Calculations with r2SCAN+rVV10 in the unnamed plane-wave code gave the gap between filled and empty levels and maximum atomic spin moment for 9 point defects in crystals that contain zirconium, which are tabulated below. The crystal structures had been relaxed with r2SCAN before these calculations.

```
crystal      crystal structure                                      defect  gap between filled and empty levels (eV)  max. spin moment of an atom (μB)
Ba4Zr3SnO12             P4/mmm  Zr vacancy (site 1 of 2), cell of 39 atoms                                       0.0                              0.51
ZrO2                    Pca2_1                   N-doped, cell of 24 atoms                                       1.6                              0.65
ZrTi3O8                     Pm           Ti interstitial, cell of 25 atoms                                       0.3                              0.68
ScZrTaO6                P4_2nm                Ta vacancy, cell of 35 atoms                                       0.8                              1.11
ZrTiPb2O6                 P4mm                  Al-doped, cell of 30 atoms                                       0.0                              0.27
ZrHf3O8                  P-42m                  In-doped, cell of 48 atoms                                       0.0                              0.04
Ba3Zr2O7                I4/mmm   O vacancy (site 2 of 3), cell of 23 atoms                                       0.0                              0.00
ZrHfO4                   I-4m2                                       20% Y                                       0.0                              0.14
ZrTiO4                    C2/m                   V-doped, cell of 36 atoms                                       1.3                              0.71
```

A larger maximum atomic spin moment was, as a rule, accompanied by a larger gap between filled and empty levels. The comparison of the Ta vacancy in ScZrTaO6 with N-doped ZrO2 ran counter to this: a maximum atomic spin moment of 1.11 μB against 0.65 μB came with a gap between filled and empty levels of 0.8 eV against 1.6 eV, so the gap between filled and empty levels of the Ta vacancy in ScZrTaO6 was smaller. The maximum atomic spin moment ranged from 0.00 μB for the O vacancy in Ba3Zr2O7 to 1.11 μB for the Ta vacancy in ScZrTaO6.